Below are the elastic constant C33 and Young's modulus of 21 crystals that contain titanium. All values come from calculations with SevenNet-l3i5 in SevenNet.

| crystal | C33 (GPa) | Young's modulus (GPa) |
|---|---|---|
| TiSnPb2O6 (P4mm) | 49 | 122 |
| TiCuSb (P6_3/mmc) | 150 | 87 |
| Ti2Al3 (R-3m) | 152 | 35 |
| Ti6GaAs (P-6m2) | 184 | 67 |
| Ti2CuPt (P4/mmm) | 187 | 56 |
| SrTiO3 (R3m) | 209 | 112 |
| Ba2TiVO6 (P4/mmm) | 221 | 179 |
| LaTi2BiO6 (P4/mmm) | 232 | 117 |
| TiSiC2 (P6_3mc) | 240 | 151 |
| Ce2TiO6 (P-3m1) | 258 | 184 |
| TiAlCo8W2 (P3m1) | 263 | 163 |
| Zr3Ti3In2C2 (P-4m2) | 272 | 150 |
| BaSr2HfTi2O9 (P-3m1) | 280 | 237 |
| Ca2TiNbO6 (P4/mmm) | 331 | 192 |
| TiB2 (P6/mmm) | 349 | 436 |
| TiMo2B6 (R-3m) | 352 | 239 |
| ZrTi2Cr2N5 (R3m) | 356 | 249 |
| Ti2Nb3VN6 (P3m1) | 363 | 219 |
| TiMoN (P3m1) | 473 | 238 |
| Ti2VCN2 (I4mm) | 585 | 363 |
| Ti2Ta4C3N3 (P-62m) | 663 | 358 |

The Young's modulus and the elastic constant C33 tend to rise together: crystals with a higher Young's modulus mostly show a higher elastic constant C33. An exception is TiSnPb2O6 against Ti2CuPt: TiSnPb2O6 has the higher Young's modulus of the two (122 GPa against 56 GPa), yet its elastic constant C33 of 49 GPa is lower than that of Ti2CuPt (187 GPa).

A further case runs counter to this pattern. Of the two, TiB2 has the higher Young's modulus (436 GPa, against 238 GPa for TiMoN), and still its elastic constant C33 is lower, with 349 GPa compared with 473 GPa. Of the entries, 5 contain nitrogen, and their mean elastic constant C33 is 488 GPa, compared with 233 GPa for the remaining crystals.

It remains open from calculations of this kind whether all these crystals can be made, since some exist only on paper.